Using r2SCAN in the unnamed plane-wave code, the effective electron mass and maximum zone-centre phonon frequency without LO shift were calculated for 12 crystals of space group C2, and these values make up the table below.

| crystal | electron mass (mₑ) | max. phonon at Γ, no LO shift (cm⁻¹) |
|---|---|---|
| Sn3CO8 | 0.3 | 1200.3 |
| Si3CO8 | 0.5 | 1197.0 |
| YScSi2O7 | 1.9 | 1066.4 |
| Cu2B2SeS3 | 0.4 | 642.9 |
| GaPSe2S2 | 0.8 | 531.5 |
| ZnAg2SiSe2S2 | 0.2 | 491.6 |
| Al2Ag2SeS3 | 0.2 | 437.5 |
| Al2Cu2SeS3 | 0.3 | 436.6 |
| Al2Au2SeS3 | 0.3 | 418.2 |
| Cd2Ge2AsP3 | 0.1 | 374.3 |
| AlGaCu2Te2Se2 | 0.1 | 329.4 |
| In2Cu2Te3S | 0.1 | 275.7 |

The maximum zone-centre phonon frequency without LO shift ranges from 275.7 cm⁻¹ for In2Cu2Te3S, which has the lowest maximum zone-centre phonon frequency without LO shift, up to 1200.3 cm⁻¹ for Sn3CO8, which has the highest maximum zone-centre phonon frequency without LO shift. In most cases, the crystals with a larger effective electron mass are also the ones whose maximum zone-centre phonon frequency without LO shift is higher, so the two properties tend to rise together. Not all crystals fit this pattern, as the case of GaPSe2S2 and Sn3CO8 shows: the effective electron mass of GaPSe2S2 is larger (0.8 mₑ against 0.3 mₑ), while its maximum zone-centre phonon frequency without LO shift is lower (531.5 cm⁻¹ against 1200.3 cm⁻¹). The same kind of deviation also appears for Al2Au2SeS3 and ZnAg2SiSe2S2. Although Al2Au2SeS3 has the larger effective electron mass, with 0.3 mₑ compared to 0.2 mₑ for ZnAg2SiSe2S2, its maximum zone-centre phonon frequency without LO shift is lower, at 418.2 cm⁻¹ against 491.6 cm⁻¹. When only one element is changed down a group, as in Al2Cu2SeS3 436.6 cm⁻¹, Al2Ag2SeS3 437.5 cm⁻¹, Al2Au2SeS3 418.2 cm⁻¹, the maximum zone-centre phonon frequency without LO shift goes up at some steps and down at others.